Table of band gaps for crystals of space group P3m1 that contain oxygen

For 10 crystals of space group P3m1 that contain oxygen, the band gaps were calculated with LDA using FLEUR. The values are given below. Geometries were taken from a previous relaxation with PBE+D3(BJ). Unlike the other columns, the mean atomic mass is taken from the formula rather than from the calculations.

```
crystal  band gap (eV)  mean atomic mass (u)
ScAlO3             3.5                  24.0
ScGaO3             1.6                  32.5
YAlO3              2.8                  32.8
YScO3              3.5                  36.4
ScInO3             1.1                  41.6
LaAlO3             2.2                  42.8
SrGeCO             0.8                  47.1
Nb2SeO3            0.0                  52.1
GeSnCO             0.0                  54.8
GePbCO             0.0                  77.0
```

Mean atomic mass and band gap run roughly against each other: the crystals with a higher mean atomic mass mostly have a smaller band gap. A counterexample is given by YScO3 and ScGaO3. Although YScO3 has the higher mean atomic mass (36.4 u against 32.5 u), a larger band gap is obtained for it (3.5 eV against 1.6 eV).